## Minimum direct gap, maximum zone-centre phonon frequency without LO shift, formation energy and Young's modulus for a set of crystals of space group P4/mmm that contain chlorine

The table below lists the minimum direct gap, maximum zone-centre phonon frequency without LO shift, formation energy and Young's modulus of 9 crystals of space group P4/mmm that contain chlorine, all calculated at the PBEsol level with GPAW.

```
crystal	minimum direct gap (eV)	max. phonon at Γ, no LO shift (cm⁻¹)	formation energy (eV/atom)	Young's modulus (GPa)
NaAgCl2	3.3	216	-1.14	35.57
NaLiCl2	5.5	248	-1.84	46.80
KAgCl2	2.7	253	-1.13	30.96
Cs2NaLaCl6	3.9	282	-2.16	25.02
RbAgCl2	2.3	233	-1.04	27.16
Rb4HCl3	3.4	537	-1.53	21.43
CsCuICl	0.4	282	-0.52	15.35
Na2BrCl	4.5	183	-1.76	34.36
CsGeI2Cl	0.2	79	-1.14	35.11
```

On the whole, crystals with a higher Young's modulus have a lower maximum zone-centre phonon frequency without LO shift, though the tendency is not without exceptions. The tendency does not hold for NaLiCl2 and Na2BrCl. Although the Young's modulus of NaLiCl2 is higher (46.80 GPa as against 34.36 GPa), its maximum zone-centre phonon frequency without LO shift of 248 cm⁻¹ is higher than the 183 cm⁻¹ of Na2BrCl. In the series NaAgCl2 35.57 GPa, KAgCl2 30.96 GPa, RbAgCl2 27.16 GPa, only one element changes, moving down a group of the periodic table, and the Young's modulus falls at each step.